Computed volume per atom and band gap of crystals that contain gallium

We ran LDA calculations in VASP on 10 crystals that contain gallium, and the table shows the resulting volume per atom and band gap. Unlike the other columns, the mean atomic mass comes straight from the formula rather than from the calculations. Measured band gaps are usually larger than those calculated with LDA.

```
crystal                mean atomic mass (u)  volume per atom (Å³)  band gap (eV)
Ga2In2Te3Se (Fmm2)                    103.9                  26.7            0.0
NbGa4Fe2WGe4 (I-42m)                   79.8                  15.3            0.0
SrHfMn2Ga10 (Pmmm)                     76.7                  16.4            0.0
GaAs (wurtzite)                        72.3                  22.1            0.5
GaIn2AsN2 (P3m1)                       67.0                  17.2            0.0
Al3Ga5Sb3As2N3 (P3m1)                  61.7                  19.4            0.0
AlGa2Ag3O6 (C2/m)                      48.8                  11.2            1.1
YScAlGaN4 (Pm)                         35.8                  12.8            1.9
ScGa3O6 (R3)                           35.0                   9.9            3.6
VGaO4 (Cmcm)                           30.8                  11.1            3.1
```

Ga2In2Te3Se shows the largest volume per atom in this set, 26.7 Å³, and ScGa3O6 the smallest, 9.9 Å³. The volume per atom and the mean atomic mass broadly move together here, with a larger volume per atom typically paired with a higher mean atomic mass. Al3Ga5Sb3As2N3 and NbGa4Fe2WGe4 break the pattern: Al3Ga5Sb3As2N3 has the larger volume per atom of the two (19.4 Å³ versus 15.3 Å³), and still its mean atomic mass (61.7 u) is lower than that of NbGa4Fe2WGe4 (79.8 u). Splitting the table helps here: the 3 crystals that contain oxygen reach a mean volume per atom of 10.7 Å³, and the remaining ones 18.6 Å³.